### Computed effective electron mass, band gap and effective hole mass across crystals of three elements

For this screening we calculated the effective electron mass, band gap and effective hole mass of 12 crystals of three elements using PBE as implemented in CP2K, and the results are collected in the table. Structural relaxation was done in a separate step with PBE+D3(BJ), ahead of these calculations. Unlike the other columns, the mean atomic mass is taken straight from the formula.

```
crystal  structure  electron mass (mₑ)  band gap (eV)  mean atomic mass (u)  hole mass (mₑ)
TiSn2S6      P-3m1               0.968           0.39                  53.1            0.89
Hf2TiS6      P-3m1               0.817           0.30                  66.4            0.60
HfSnS4        P3m1               0.546           1.05                  70.9            0.81
ZrHf2S6      P-3m1               0.590           0.75                  71.2            0.66
ZrHf2S6        R-3               0.573           0.82                  71.2            0.66
Hf2SnS6      P-3m1               0.492           0.91                  74.2            0.71
W3MoS8       P-6m2               0.585           0.84                  75.3            0.66
HfPt2S6       C2/m               0.474           0.76                  84.6            1.06
W4Se3S5       P3m1               0.539           0.63                  94.4            0.94
WSeS        P6_3mc               0.473           0.81                  98.3            0.69
MoTeSe         R3m               0.491           0.56                 100.8            1.01
W4Se7S        P3m1               0.512           0.74                 110.0            0.93
```

The mean atomic mass and the effective electron mass pull in opposite directions. A higher mean atomic mass usually means a smaller effective electron mass. An exception to this trend shows up with W4Se7S and HfPt2S6. Although W4Se7S has the higher mean atomic mass of the two (110.0 u against 84.6 u), its effective electron mass is larger, at 0.512 mₑ against 0.474 mₑ. W3MoS8 does not follow the tendency either. Its mean atomic mass of 75.3 u is higher than the 70.9 u of HfSnS4, while its effective electron mass of 0.585 mₑ is larger than that of HfSnS4, which is 0.546 mₑ. TiSn2S6 stands out with the largest effective electron mass in the table (0.968 mₑ), and WSeS has the smallest effective electron mass (0.473 mₑ).